What follows is a table of 13 films with (100) faces. The work function and mean nearest-neighbour distance given for each were calculated in VASP 6.6.1 with PBEsol.

| crystal | crystal structure | film | work function (eV) | mean nearest-neighbour distance (Å) |
|---|---|---|---|---|
| Hf2TiN3(100) | C2/m | 13.2 Å | 2.569 | 2.142 |
| CeFeSi(100) | – | 8 Å, Si at the surface | 3.313 | 2.390 |
| Nb2Mo3(100) | C2/m | 6.5 Å | 3.599 | 2.606 |
| Si5Se2O8(100) | – | 10 Å, Se at the surface | 3.704 | 1.855 |
| MgPb(100) | Pmma | 13.3 Å | 3.828 | 3.174 |
| NbWMo(100) | Fmm2 | 6.3 Å | 4.010 | 2.583 |
| WMo2(100) | Fmmm | 7.8 Å | 4.190 | 2.599 |
| NbWSi2Ge2(100) | – | 8 Å, Ge at the surface | 4.413 | 2.609 |
| WMoN2(100) | Imm2 | 7.1 Å | 4.489 | 2.108 |
| TiW4(100) | C2/m | 19.2 Å | 4.505 | 2.647 |
| TaAs2(100) | C2/m | 16.2 Å | 4.887 | 2.600 |
| RuP2(100) | Pnnm | 7.7 Å | 4.970 | 2.239 |
| PdSi(100) | Pnma | 5.6 Å | 5.032 | 2.395 |

The mean nearest-neighbour distance and the work function do not appear to be related in any clear way for these crystals. The mean nearest-neighbour distance of Hf2TiN3(100) (2.142 Å) is close to that of WMoN2(100) (2.108 Å). Their work function, however, differs clearly, 2.569 eV against 4.489 eV.